**Table of distance to the site's neighbours and change in volume per atom, tin-doped crystals**

The table lists distance to the site's neighbours and change in volume per atom for 17 tin-doped crystals. All values were calculated with PBEsol in VASP.

```
crystal     crystal structure                                                                defect  mean distance to neighbours (Å)  change in volume (%)
Al2B3N5                    Cm                                            Sn-doped, cell of 30 atoms                             2.03                   3.3
LiMnO2                   Pmmn                                            Sn-doped, cell of 32 atoms                             2.04                   3.1
LaCoO3                   R-3c                                            Sn-doped, cell of 40 atoms                             2.04                   4.3
Mn3O4                I4_1/amd                                            Sn-doped, cell of 28 atoms                             2.14                   3.4
TiMoN2                  P-3m1                                            Sn-doped, cell of 36 atoms                             2.21                   1.8
BAs               zinc blende                                            Sn-doped, cell of 32 atoms                             2.21                   1.7
AlGa2AsN2                P3m1                                            Sn-doped, cell of 24 atoms                             2.24                   4.8
ScInN2                   Pmm2                                            Sn-doped, cell of 24 atoms                             2.25                   0.2
MgZn2O3                    R3                                            Sn-doped, cell of 24 atoms                             2.27                   3.7
GaBAsP                    R3m  Sn-doped, −1.2% biaxial strain in the (0001) plane, cell of 28 atoms                             2.47                   1.5
Al2Cu            antifluorite                                            Sn-doped, cell of 24 atoms                             2.55                   1.8
Ga6SbAs3P2               P3m1                                            Sn-doped, cell of 36 atoms                             2.63                   1.8
LiAsSe2                  C2/m                                            Sn-doped, cell of 32 atoms                             2.71                   1.3
CdPbSe2                P6_3mc                                            Sn-doped, cell of 32 atoms                             2.77                  -0.3
TaNbAl6                  C2/m                                            Sn-doped, cell of 24 atoms                             2.88                   1.7
PbSe                rock salt                                            Sn-doped, cell of 32 atoms                             3.00                  -0.7
LaZnHg2               Heusler                                            Sn-doped, cell of 32 atoms                             3.20                   1.2
```

Sn-doped AlGa2AsN2 has the largest change in volume per atom in the table, 4.8 %. The smallest change in volume per atom belongs to Sn-doped PbSe, with -0.7 %. Crystals with a larger distance to the site's neighbours mostly have a smaller change in volume per atom. Sn-doped AlGa2AsN2 and Sn-doped LiMnO2 break the trend. The distance to the site's neighbours is larger for Sn-doped AlGa2AsN2 (2.24 Å) than for Sn-doped LiMnO2 (2.04 Å). The change in volume per atom is larger for Sn-doped AlGa2AsN2 (4.8 %) than for Sn-doped LiMnO2 (3.1 %). The distance to the site's neighbours is almost equal for Sn-doped AlGa2AsN2 (2.24 Å) and Sn-doped ScInN2 (2.25 Å). The change in volume per atom is not: 4.8 % for Sn-doped AlGa2AsN2, 0.2 % for Sn-doped ScInN2.